Calculations with r2SCAN in VASP supplied the net spin moments per atom for the 11 crystals that contain thallium listed here. Before these calculations, the structures were relaxed with a different method, PBE+U. The column for mean atomic mass stands apart from the others, since it is obtained from the formula alone.

| crystal | structure | net moment per atom (μB) | mean atomic mass (u) |
|---|---|---|---|
| VTlO2 | P2_12_12_1 | 0.50 | 71.83 |
| Cs2MnTlF6 | R-3m | 0.40 | 63.91 |
| V2Cr2TlO10 | C2/m | 0.20 | 38.02 |
| Mn3Tl2Te6O18 | P-1 | 0.17 | 56.11 |
| Tl2NiO4 | Pnma | 0.00 | 75.92 |
| La4TlNiO8 | Cmmm | 0.09 | 67.62 |
| Rb2VTlF6 | P-1 | 0.20 | 54.02 |
| TlNiSbO4 | R-3 | 0.00 | 64.12 |
| CaVTlO4 | P2_12_12_1 | 0.00 | 51.34 |
| Tl4NiF7 | F-43m | 0.08 | 84.10 |
| GaTl2NiF7 | Imma | 0.00 | 60.92 |

Within this set, mean atomic mass and net spin moment per atom vary without an evident link. The 5 crystals that contain nickel have a mean net spin moment per atom of 0.03 μB, the others one of 0.24 μB.